# Table of density of states near the Fermi level and Fermi velocity for crystals that contain zinc

Listed here are 6 crystals that contain zinc with their density of states near the Fermi level and Fermi velocity. The values were calculated with PBEsol, using PySCF. All structures used here had first been relaxed with PBE. The column of mean atomic mass is fixed by the formula of each crystal and is not a computed result.

\begin{tabular}{lrrr}
\hline
crystal & mean atomic mass (u) & DOS within 0.2 eV of the Fermi level (states/eV per atom) & mean Fermi velocity (×10⁵ m/s) \\
\hline
YZn (CsCl type) & 77 & 1.122 & 3.1 \\
ZnAg (CsCl type) & 87 & 0.249 & 14.1 \\
ScZn (CsCl type) & 55 & 0.948 & 3.5 \\
ZnHgBiBr (P3m1) & 139 & 0.190 & 3.5 \\
ZnHgBiCl (P3m1) & 128 & 0.239 & 4.3 \\
ErZn (CsCl type) & 116 & 0.958 & 3.4 \\
\hline
\end{tabular}

The density of states near the Fermi level is highest for YZn and lowest for ZnHgBiBr, the two values being 1.122 states/eV per atom and 0.190 states/eV per atom. On the whole, the density of states near the Fermi level is lower where the mean atomic mass is higher. The tendency does not hold for YZn and ScZn. With a mean atomic mass of 77 u, YZn exceeds ScZn (55 u), while its density of states near the Fermi level of 1.122 states/eV per atom is higher than the 0.948 states/eV per atom of ScZn.